This entry collects the density of states near the Fermi level and mean nearest-neighbour distance of 16 films with (11-20) faces. The values are results of PBE calculations performed with the unnamed code.

```
crystal               crystal structure                    film  DOS within 0.2 eV of the Fermi level (states/eV per atom)  mean nearest-neighbour distance (Å)
HfNbAlC(11-20)                    P-3m1                   8.0 Å                                                      0.685                               2.3098
NbN(11-20)                    NiAs type                   8.9 Å                                                      0.402                               2.1211
SiGe2Pb(11-20)                     P3m1                   6.3 Å                                                      0.362                               2.5148
CoNi2PdSi6Ge2(11-20)                  –  8 Å, Pd at the surface                                                      0.239                               2.3577
HfTaNb2C3(11-20)                    R3m                   7.9 Å                                                      0.592                               2.1287
WN(11-20)                       WC type                  10.0 Å                                                      0.484                               2.1516
NaHg2(11-20)                     P6/mmm                  10.3 Å                                                      0.392                               3.1399
NbMo2CN2(11-20)                    P3m1                   7.3 Å                                                      0.474                               2.0991
Al4CuIr(11-20)                     R-3m                   8.3 Å                                                      0.455                               2.4783
Li5Al4(11-20)                     P-3m1                   6.7 Å                                                      0.415                               2.7065
Ge2SnPb3C2(11-20)                  P3m1                  10.3 Å                                                      0.309                               2.4423
AlAg(11-20)                        R-3m                   4.4 Å                                                      0.675                               2.8035
LiSiGe(11-20)                       R3m                   7.7 Å                                                      0.221                               2.4693
FeCo(11-20)                        R-3m                   5.1 Å                                                      1.177                               2.4235
AlNi(11-20)                        R-3m                   6.8 Å                                                      0.694                               2.4561
Ti3NbAl2C2(11-20)                  P3m1                   6.1 Å                                                      0.658                               2.2184
```

The values of the density of states near the Fermi level and those of the mean nearest-neighbour distance vary independently of one another, as far as this table shows. The highest density of states near the Fermi level in the table belongs to FeCo(11-20) (1.177 states/eV per atom). The lowest is that of LiSiGe(11-20) (0.221 states/eV per atom).